For 8 films that contain carbon, we calculated the mean nearest-neighbour distance and surface energy with SevenNet-0, using SevenNet 0.13.0. The results are collected in the table below.

| crystal | crystal structure | film | mean nearest-neighbour distance (Å) | surface energy (J/m²) |
|---|---|---|---|---|
| Mg3NiC4(010) | Immm | 10.8 Å | 1.7515 | 0.91 |
| Si2GeSnC2(11-20) | P3m1 | 5.2 Å | 1.9539 | 0.57 |
| TiMoC2(11-20) | P-6m2 | 3.6 Å | 2.0070 | 1.89 |
| TiMoC(100) | I-4m2 | 6.3 Å | 2.0522 | 2.09 |
| TaNbC2(11-20) | P-6m2 | 7.4 Å | 2.0794 | 2.04 |
| Ti6CN5(001) | Cmmm | 19.2 Å | 2.1009 | 1.48 |
| ZrHfCN(010) | P2_1/m | 6.5 Å | 2.1450 | 2.52 |
| MoC(10-10) | NiAs type | 12.6 Å | 2.1627 | 2.13 |

The mean nearest-neighbour distance and the surface energy broadly follow each other in this table: where one is larger, the other is mostly higher. Compare Ti6CN5(001) and TiMoC(100): Ti6CN5(001) has a larger mean nearest-neighbour distance, 2.1009 Å against 2.0522 Å, and still its surface energy of 1.48 J/m² is lower than the 2.09 J/m² of TiMoC(100). Of all entries, MoC(10-10) has the largest mean nearest-neighbour distance (2.1627 Å), while Mg3NiC4(010) has the smallest (1.7515 Å).